# Computed minimum direct gap and static permittivity, crystals that contain sulfur

This table holds minimum direct gap and static permittivity of 15 crystals that contain sulfur, all worked out by calculation in the unnamed plane-wave code with r2SCAN.

```
crystal	structure	minimum direct gap (eV)	static relative permittivity
BeS	zinc blende	6.234	7.1
GeS2	I-42d	3.149	8.0
Na2BeSnS4	I-4	2.898	8.1
AlAg2BS4	I-4	2.740	8.5
KNa2SbS4	I-42m	2.499	10.4
Li2CuPS4	I-4	2.393	7.6
Zn2SeS	Pmn2_1	2.150	8.9
InS	Pnnm	2.118	13.6
BeCu2SiSeS3	Cm	1.731	8.9
AlGaCu2S4	I-4	1.707	8.8
CdS	R3m	1.585	9.0
CdS	P6_3mc	1.563	9.0
HfS2	P2_1/c	1.528	20.0
NaTaS3	R3c	1.342	36.9
AlGaCu2S4	I-42m	1.307	8.8
```

On the whole, the minimum direct gap is smaller where the static permittivity is higher. InS and AlGaCu2S4 (I-42m) are an exception. The static permittivity of InS, 13.6, exceeds that of AlGaCu2S4 (I-42m), 8.8, yet the minimum direct gap of InS is larger: 2.118 eV against 1.307 eV.